Crystals of two elements: calculated electronic permittivity and effective hole mass

Consider the 14 crystals of two elements in the table below, whose electronic permittivity and effective hole mass have been obtained from PBEsol calculations run in the unnamed plane-wave code.

| crystal | structure | electronic relative permittivity | hole mass (mₑ) |
|---|---|---|---|
| Mg3P2 | P-3m1 | 9.355 | 0.294 |
| TiO2 | Pbcn | 7.440 | 1.515 |
| ZrO2 | fluorite | 5.848 | 0.699 |
| Li2S | antifluorite | 3.962 | 0.697 |
| AlP | zinc blende | 8.305 | 0.343 |
| TlCl | rock salt | 4.653 | 0.411 |
| SiO2 | Pbcn | 3.553 | 1.030 |
| Si13Ge | R3 | 13.545 | 0.211 |
| Al2O3 | C2/m | 3.204 | 4.152 |
| HfS2 | Pca2_1 | 12.038 | 0.343 |
| SiC | R3m | 7.185 | 0.619 |
| Li2Te | antifluorite | 5.069 | 0.450 |
| SiO2 | P4_12_12 | 2.271 | 1.816 |
| CsF | rock salt | 2.423 | 1.820 |

Broadly speaking, the crystals with a larger effective hole mass are those with a lower electronic permittivity, though the link is a tendency rather than a rule. A case that runs against it is TiO2, whose effective hole mass of 1.515 mₑ exceeds the 0.411 mₑ of TlCl, while its electronic permittivity of 7.440 is higher than the value for TlCl, 4.653. Likewise, Al2O3 has a larger effective hole mass than SiO2 (P4_12_12) (4.152 mₑ versus 1.816 mₑ), but its electronic permittivity is higher, with 3.204 for Al2O3 compared with 2.271 for SiO2 (P4_12_12). The electronic permittivity is highest for Si13Ge, at 13.545, and lowest for SiO2 (P4_12_12), at 2.271.